Summary: density, maximum zone-centre phonon frequency without LO shift and mean nearest-neighbour distance of crystals that contain arsenic

Using UPET 0.3.1 with PET-MAD-S 1.6, I calculated the density, maximum zone-centre phonon frequency without LO shift and mean nearest-neighbour distance of 11 crystals that contain arsenic, and these are the values.

<table>
<tr><th>crystal</th><th>density (g/cm³)</th><th>max. phonon at Γ, no LO shift (cm⁻¹)</th><th>mean nearest-neighbour distance (Å)</th></tr>
<tr><td>GaAs (rock salt)</td><td>6.366</td><td>114</td><td>2.662</td></tr>
<tr><td>Pd2PbAs2 (P4/nmm)</td><td>9.503</td><td>196</td><td>2.673</td></tr>
<tr><td>Na4Hg2SbAs (Amm2)</td><td>5.544</td><td>198</td><td>3.013</td></tr>
<tr><td>SrNi2As2 (I4/mmm)</td><td>6.522</td><td>240</td><td>2.528</td></tr>
<tr><td>Cs2AuAsCl6 (P4/mmm)</td><td>4.302</td><td>247</td><td>2.736</td></tr>
<tr><td>LuWAs3 (R-3c)</td><td>9.265</td><td>276</td><td>2.572</td></tr>
<tr><td>HfTl2As2S6 (P-3)</td><td>5.380</td><td>372</td><td>2.460</td></tr>
<tr><td>Al5AsP4 (R3m)</td><td>2.641</td><td>479</td><td>2.378</td></tr>
<tr><td>BeCuAs (P6_3/mmc)</td><td>5.631</td><td>585</td><td>2.373</td></tr>
<tr><td>B5Sb3As8 (Pm)</td><td>5.056</td><td>797</td><td>2.111</td></tr>
<tr><td>Ag4AsH (R-3m)</td><td>8.842</td><td>1574</td><td>2.259</td></tr>
</table>

The maximum zone-centre phonon frequency without LO shift ranges from 114 cm⁻¹ for GaAs to 1574 cm⁻¹ for Ag4AsH. Most crystals with a larger mean nearest-neighbour distance have a lower maximum zone-centre phonon frequency without LO shift. An exception to this tendency: Na4Hg2SbAs has a mean nearest-neighbour distance of 3.013 Å, above the 2.662 Å of GaAs, but its maximum zone-centre phonon frequency without LO shift (198 cm⁻¹) is higher than that of GaAs (114 cm⁻¹).